Band gap and mean nearest-neighbour distance across crystals that contain zinc

For 10 crystals that contain zinc, we calculated the band gap and mean nearest-neighbour distance. The calculations used PBEsol and were carried out in GPAW. Band gaps from PBEsol typically fall short of measured values.

| crystal | structure | band gap (eV) | mean nearest-neighbour distance (Å) |
|---|---|---|---|
| Zn2PbSeS2 | I-4m2 | 0.98 | 2.4437 |
| Zn2HgSe3 | Imm2 | 0.34 | 2.4717 |
| Mg2Zn2TeSe3 | Pm | 1.38 | 2.4944 |
| Zn3CdTeSe3 | R3m | 0.78 | 2.4997 |
| ZnCd3Se4 | Pm | 0.60 | 2.5363 |
| Zn3Ru2 | P4_132 | 0.00 | 2.5722 |
| Zn2CdTe2Se | I-4m2 | 0.79 | 2.5824 |
| Zn3Sb2 | Pn-3m | 0.00 | 2.6974 |
| Sc4ZnGa2Ru | R-3m | 0.00 | 2.7931 |
| MnZnTe2 | P-3m1 | 0.00 | 2.8188 |

Crystals that contain selenium number 6 here. They have a mean band gap of 0.81 eV, while the others have one of 0.00 eV. There is a clear tendency here. The mean nearest-neighbour distance is usually smaller when the band gap is larger. Zn2CdTe2Se and Zn2HgSe3 go against this tendency. Zn2CdTe2Se has the larger band gap, 0.79 eV against 0.34 eV. Yet its mean nearest-neighbour distance is larger, 2.5824 Å against 2.4717 Å.